## Table of volume per atom and density for crystals that contain carbon

For 12 crystals that contain carbon, the volume per atom and density given here were calculated with PBEsol, using ABINIT. The mean atomic mass follows from the formula, so it is not a calculated result.

| crystal | structure | volume per atom (Å³) | density (g/cm³) | mean atomic mass (u) |
|---|---|---|---|---|
| WSiC2 | P6_3mc | 11.537 | 8.490 | 59.0 |
| Si5GeC2 | P-42m | 14.712 | 3.345 | 29.6 |
| SnC7 | P3m1 | 7.813 | 5.388 | 25.3 |
| Ti2VC2N | P-3m1 | 9.293 | 5.500 | 30.8 |
| ZrSiC2 | P3m1 | 13.164 | 4.520 | 35.8 |
| HfWC | P3m1 | 13.798 | 15.017 | 124.8 |
| MoC | WC type | 10.175 | 8.809 | 54.0 |
| Hf3TiC4 | Pmmm | 11.711 | 11.190 | 78.9 |
| TaC | rock salt | 10.956 | 14.622 | 96.5 |
| RuW2MoC4 | Pmm2 | 10.082 | 12.615 | 76.6 |
| ZrHfC2 | P4/nmm | 12.492 | 9.762 | 73.4 |
| HfTa3C4 | I4/mmm | 11.210 | 14.246 | 96.2 |

For the crystals listed, the mean atomic mass and the volume per atom appear to be unrelated in any clear way. Among the 3 crystals that contain silicon, the volume per atom averages 13.138 Å³, while the others average 10.837 Å³.